## Results for single layers: energy above the bulk and band gap

We calculate energy above the bulk and band gap for 9 single layers with r2SCAN+rVV10, running VASP 6.6.1, and list the results below.

```
crystal     energy above the bulk (J/m²)  band gap (eV)
TiSn2Se2S4                          0.27          0.572
Bi2S3                               0.27          1.410
Sb4Se3S3                            0.30          0.784
GeSb2Te3Se                          0.33          0.502
ScSbSe3                             0.36          1.391
Mo2SeS3                             0.36          1.726
MoTeSe                              0.40          1.381
PbSnS2                              0.52          1.695
FeCoPI                              0.59          0.000
```

Among these crystals, Mo2SeS3 shows the largest band gap (1.726 eV), while FeCoPI shows the smallest (0.000 eV). In this table the band gap and the energy above the bulk show no clear relation. Mo2SeS3 and PbSnS2 have nearly the same band gap (1.726 eV and 1.695 eV), but their energy above the bulk differs clearly: 0.36 J/m² against 0.52 J/m².